### Crystals that contain barium: formation energy, mean nearest-neighbour distance and band gap

The formation energy, mean nearest-neighbour distance and band gap shown here were obtained from LDA calculations in SIESTA for 8 crystals that contain barium.

```
crystal,formation energy (eV/atom),mean nearest-neighbour distance (Å),band gap (eV)
BaSi2 (R-3m),-0.423,2.692,0.00
BaGa3Au2 (P-3m1),-0.453,2.740,0.00
Ba3CaRu2Se9 (P-3m1),-1.025,2.669,0.00
BaPdO2 (P4/mmm),-1.987,2.201,0.00
Ba2BiAsO6 (Fm-3m),-2.318,2.125,1.29
Ba2TiPbO6 (Fm-3m),-2.880,2.154,1.42
BaSiO3 (cubic perovskite),-3.067,2.034,1.71
Ba3SrF8 (Pm-3m),-4.322,2.528,6.41
```

Of all the crystals in the table, BaSi2 had the highest formation energy (−0.423 eV/atom), and Ba3SrF8 had the lowest formation energy (−4.322 eV/atom). When the crystals were compared, those with a higher formation energy mostly had a smaller band gap.